**Maximum atomic spin moment and change in volume per atom of point defects in crystals that contain oxygen**

Here are 9 point defects in crystals that contain oxygen with their maximum atomic spin moment and change in volume per atom. The values come from PBE calculations run in Quantum ESPRESSO 7.5.

| crystal | crystal structure | defect | max. spin moment of an atom (μB) | change in volume (%) |
|---|---|---|---|---|
| SrCu2O2 | I4_1/amd | 12.5% N | 0.255 | 0.7 |
| HfTiO4 | Cm | 6.25% N | 0.596 | 1.0 |
| Zn5CdO6 | P3m1 | Cu-doped, cell of 36 atoms | 0.560 | -0.1 |
| ZrO2 | rutile | 25% F, +1% biaxial strain in the (001) plane | 0.231 | 2.1 |
| GaCuO2 | P6_3/mmc | Ni-doped, cell of 32 atoms | 0.623 | -0.3 |
| TiZnO3 | R-3 | Sb-doped, cell of 40 atoms | 0.101 | 2.2 |
| MnZn5O6 | P3m1 | 20% Ga | 3.938 | 2.4 |
| PbTiO3 | P4mm | Bi-doped, cell of 30 atoms | 0.231 | 6.0 |
| MgGeO3 | C2/c | 12.5% Li | 0.220 | -0.1 |

There is no clear trend linking change in volume per atom to maximum atomic spin moment among these crystals.